What follows is a table of 6 gadolinium-doped crystals. For each, the change in volume per atom and distance to the site's neighbours come from calculations with PET-OMat-S+D3(BJ), carried out in UPET.

| crystal | crystal structure | defect | change in volume (%) | mean distance to neighbours (Å) |
|---|---|---|---|---|
| LaCO | C2/m | Gd-doped, cell of 24 atoms | -1.789 | 2.34 |
| HfO2 | P4_2/nmc | Gd-doped, cell of 24 atoms | 3.039 | 2.30 |
| CdTe | zinc blende | Gd-doped, cell of 32 atoms | 1.776 | 3.00 |
| CdS | rock salt | Gd-doped, cell of 32 atoms | 1.322 | 2.75 |
| HfS2 | CdI2 type | Gd-doped, cell of 27 atoms | 2.697 | 2.69 |
| Y2O3 | C2/m | Gd-doped, cell of 45 atoms | 0.316 | 2.38 |

The largest distance to the site's neighbours belongs to Gd-doped CdTe (3.00 Å), while Gd-doped HfO2 has the smallest (2.30 Å). Knowing the distance to the site's neighbours of a crystal here tells us little about its change in volume per atom. The 3 crystals that contain oxygen have a mean distance to the site's neighbours of 2.34 Å, while the rest average 2.81 Å.